I used UPET 0.3.1 with PET-OMat-S to calculate the density, maximum zone-centre phonon frequency without LO shift and minimum optical phonon frequency of the 10 crystals that contain tin in this table.

```
crystal             density (g/cm³)  max. phonon at Γ, no LO shift (cm⁻¹)  min. optical phonon at Γ (cm⁻¹)
Li2AgSn (F-43m)                5.58                                   318                              117
Sc2Ni2SnTe (R3m)               6.53                                   245                              105
SnC7 (P3m1)                    5.08                                  1194                               68
MnNiGeSn (F-43m)               7.66                                   155                               64
CuAg3Pd2Sn2 (Pm)               9.96                                   171                               60
Si7Sn (R3m)                    2.96                                   488                               59
Ge4SnTe4S (Cm)                 5.62                                   235                               36
Sn6BiAs3 (R-3m)                5.71                                   114                               23
Sn6Pb2Te2Se5S (Pm)             6.26                                   233                               15
Ni3IrSn4 (R3m)                10.00                                   216                              −78
```

As a rule in this table, a higher maximum zone-centre phonon frequency without LO shift goes together with a lower density. An exception is Ni3IrSn4: its maximum zone-centre phonon frequency without LO shift is higher than that of Sn6BiAs3 (216 cm⁻¹ against 114 cm⁻¹), yet its density is higher (10.00 g/cm³ against 5.71 g/cm³). Ni3IrSn4 has the highest density in the table, 10.00 g/cm³, and Si7Sn has the lowest density, 2.96 g/cm³. I split the table: the 3 crystals that contain nickel average 8.06 g/cm³ in density, the remaining ones 5.88 g/cm³.

Reading the phonon table: any frequency given with a minus sign is really an imaginary one. A structure with such a mode is not stable in this form.